The table below collects the minimum direct gap, ionisation energy and electron affinity for 15 films with (001) faces. Every value comes from an SCAN calculation carried out in VASP 6.6.1. The geometries come from an earlier relaxation with PBEsol and were kept as they were for the present calculations.

```
crystal,crystal structure,film,minimum direct gap (eV),ionisation energy (eV),electron affinity (eV)
SnO2(001),rutile,8.0 Å,1.0,6.82,5.83
Sn3Se2O4(001),–,"8 Å, Se at the surface",0.9,6.19,5.29
Zr3S2O4(001),–,"8 Å, S at the surface",2.0,7.01,5.18
Ti3SO5(001),–,"14 Å, S at the surface",2.5,7.49,5.18
TaAlSeO3(001),–,"10 Å, Se at the surface",1.7,6.32,4.89
SnTe(001),rock salt,9.4 Å,0.2,4.04,3.88
PbTe(001),rock salt,9.7 Å,0.9,4.57,3.72
InI(001),Cmcm,14.1 Å,1.9,5.34,3.49
Zn2Te3O8(001),C2/c,17.3 Å,3.6,6.13,2.48
Sc3Al2N5(001),Immm,15.2 Å,1.0,3.17,2.22
Na2SO4(001),Fddd,15.4 Å,5.6,7.40,1.83
LaY2N3(001),–,"15 Å, La at the surface",0.6,2.01,1.48
RbBr(001),rock salt,17.0 Å,4.9,6.14,1.20
LiBr(001),rock salt,8.1 Å,5.8,6.90,1.14
NaF(001),rock salt,9.3 Å,6.6,7.23,0.68
```

The ionisation energies and minimum direct gaps in the table broadly rise together, so that a crystal with a higher ionisation energy usually also has a larger minimum direct gap. Set against Zn2Te3O8(001), SnO2(001) breaks the pattern: with 6.82 eV its ionisation energy is higher than the 6.13 eV of Zn2Te3O8(001), but with 1.0 eV its minimum direct gap is smaller than the 3.6 eV of Zn2Te3O8(001).

The crystals Ti3SO5(001) and LiBr(001) likewise depart from the tendency. Although Ti3SO5(001) has the higher ionisation energy of the two, 7.49 eV against 6.90 eV for LiBr(001), it shows the smaller minimum direct gap, 2.5 eV against 5.8 eV. A close match in ionisation energy does not imply a close match in minimum direct gap, as the comparison of Ti3SO5(001) and Na2SO4(001) shows: their ionisation energies are 7.49 eV and 7.40 eV, their minimum direct gaps 2.5 eV and 5.6 eV.